Using GPAW with HSE06@PBE, we obtained the maximum atomic spin moment and band gap of 9 crystals that contain ruthenium, listed below. Structural relaxation was done separately, with PBEsol. Unlike the other columns, the mean atomic mass follows from the composition.

```
crystal,mean atomic mass (u),max. spin moment of an atom (μB),band gap (eV)
KRuF6 (R-3m),31.77,2.111,3.5
Sr2LaRuO6 (R-3),51.12,2.010,2.3
Ca2LaRuO6 (R-3),41.61,2.001,2.3
BaSrLaRuO6 (R3),56.09,1.995,2.2
Ba2LaRuO6 (P-1),61.06,1.990,2.1
Sr3LiRuO6 (R-3c),42.44,1.927,2.2
Ca3LiRuO6 (R-3c),29.48,1.917,2.1
Ba3LiRuO6 (R-3c),56.00,1.914,2.3
Na4IrRuO6 (C2),40.10,1.523,0.9
```

As a general tendency, the band gap is larger in crystals whose maximum atomic spin moment is larger. The trend does not hold for Ba2LaRuO6 and Ba3LiRuO6. Although Ba2LaRuO6 has the larger maximum atomic spin moment (1.990 μB versus 1.914 μB), its band gap of 2.1 eV is smaller than the 2.3 eV of Ba3LiRuO6. The series Ca3LiRuO6 1.917 μB, Sr3LiRuO6 1.927 μB, Ba3LiRuO6 1.914 μB gives a maximum atomic spin moment without a consistent direction. At the two ends of the maximum atomic spin moment range sit KRuF6, with 2.111 μB, and Na4IrRuO6, with 1.523 μB.